Distance to the site's neighbours, change in volume per atom and substitution energy for a set of point defects in crystals that contain sulfur

Here we give the distance to the site's neighbours, change in volume per atom and substitution energy of 12 point defects in crystals that contain sulfur. The values come from PBEsol calculations in the unnamed code.

| crystal | crystal structure | defect | mean distance to neighbours (Å) | change in volume (%) | substitution energy (eV) |
|---|---|---|---|---|---|
| CaZrS3 | Pnma | Se-doped, cell of 40 atoms | 2.651 | 0.622 | 0.5 |
| ScTlS2 | P6_3/mmc | Sn-doped, +1% biaxial strain in the (0001) plane, cell of 32 atoms | 2.647 | 0.371 | 4.2 |
| ZnS | R3m | Se-doped, cell of 30 atoms | 2.620 | 2.245 | 3.4 |
| MgIn2S4 | spinel | Na-doped, cell of 28 atoms | 2.600 | 1.647 | 2.1 |
| Zn5CdTe5S | P3m1 | Cu-doped, cell of 48 atoms | 2.528 | −1.689 | 0.6 |
| In5AgSe4S4 | P-42m | P-doped, cell of 28 atoms | 2.460 | −1.253 | 1.5 |
| PtS | P4_2/m | Ag-doped, cell of 32 atoms | 2.449 | 1.286 | 1.0 |
| MnHg2S3 | I-4m2 | P-doped, cell of 24 atoms | 2.373 | −1.252 | 1.2 |
| Ag2HgGeTe3S | Cm | P-doped, cell of 32 atoms | 2.360 | −0.054 | 0.9 |
| CuSbS2 | Pnma | W-doped, cell of 32 atoms | 2.349 | 0.293 | 2.0 |
| Cu3SbS4 | I-42m | Ti-doped, cell of 32 atoms | 2.298 | −1.791 | −3.1 |
| BeAg2SiS4 | I-4 | B-doped, cell of 40 atoms | 1.937 | −2.162 | 1.7 |

- The change in volume per atom is largest for Se-doped ZnS (2.245 %) and smallest for B-doped BeAg2SiS4 (−2.162 %).
- The table shows a trend. When the change in volume per atom is larger, the distance to the site's neighbours is mostly larger too.
- Among the departures from this tendency is W-doped CuSbS2. Its change in volume per atom of 0.293 % exceeds the −1.689 % of Cu-doped Zn5CdTe5S, whereas its distance to the site's neighbours (2.349 Å) is smaller than the 2.528 Å found for Cu-doped Zn5CdTe5S.

Each defect is neutral, and its energy is for exchange of atoms with the pure elements.